We calculated the net spin moment per atom and formation energy of 13 crystals of space group Cm with LDA, using VASP, and list them in the table. Only the mean atomic mass is not a calculated result. It is obtained from the formula.

| crystal | net moment per atom (μB) | mean atomic mass (u) | formation energy (eV/atom) |
|---|---|---|---|
| Co4Ni2Ir | 0.944 | 78 | 0.0366 |
| Fe2Co2NiPd | 1.518 | 66 | 0.0593 |
| CrPdSeO | 0.000 | 63 | −0.7566 |
| Cr3Ag3Te3Se2S | 0.750 | 88 | −0.1096 |
| TiNb2VO8 | 0.188 | 34 | −3.0111 |
| TiNbVMoO8 | 0.082 | 35 | −2.8036 |
| FeCoNi2 | 1.294 | 58 | −0.0017 |
| TiTaNbVO8 | 0.194 | 42 | −3.0360 |
| Cr2CuAgSe4 | 0.750 | 74 | −0.2035 |
| Be5CoO6 | 0.250 | 17 | −2.6547 |
| MnPdSeO | 0.000 | 64 | −0.6716 |
| Fe2NiCu | 1.248 | 58 | 0.1020 |
| TiNbVWO8 | 0.120 | 42 | −2.7979 |

On the whole, the net spin moment per atom is larger where the formation energy is higher, although the rule is not strict. Not every pair fits, however. Compared with TiTaNbVO8, CrPdSeO has the higher formation energy, −0.7566 eV/atom against −3.0360 eV/atom, and still its net spin moment per atom of 0.000 μB is smaller than the 0.194 μB of TiTaNbVO8. The 3 crystals that contain iron have a mean net spin moment per atom of 1.353 μB, against 0.328 μB for the others.